This table contains 10 crystals of 5 elements. Their formation energy and volume per atom were computed with PBEsol in GPAW. No calculation is involved in the mean atomic mass, which is given by the formula of each crystal.

```
crystal         structure  mean atomic mass (u)  formation energy (eV/atom)  volume per atom (Å³)
Sn2Pb3Te3SeS           C2                135.29                      -0.376                  29.8
La2Al3Ga3PdPt3       P3m1                104.97                      -0.894                  18.2
In2BiSbSe2S2           Cm                 97.81                      -0.336                  25.3
Sc2NbVAl4Sb4         C222                 69.06                      -0.284                  18.9
CuAgHgSiS4            I-4                 66.04                      -0.403                  20.3
SrHfTiPbO6          F-43m                 61.72                      -2.869                  12.9
Si2GeSnPbC3            Cm                 61.34                       0.622                  15.7
KNaMn2Fe2As4         Cmm2                 58.33                      -0.256                  18.3
KLaHfNbO6           F-43m                 54.54                      -2.996                  13.3
SrCaTiSnO6            I-4                 39.03                      -2.757                  12.2
```

As a rule, crystals whose volume per atom is larger also have a higher mean atomic mass. The tendency is not followed by CuAgHgSiS4 and La2Al3Ga3PdPt3. Although the volume per atom of CuAgHgSiS4 is larger (20.3 Å³ against 18.2 Å³), its mean atomic mass is lower than that of La2Al3Ga3PdPt3 (66.04 u against 104.97 u). The largest volume per atom in the table is found for Sn2Pb3Te3SeS (29.8 Å³), the smallest for SrCaTiSnO6 (12.2 Å³).

Whether each of these crystals can actually be made is not established by such calculations. Some of them are known only on paper.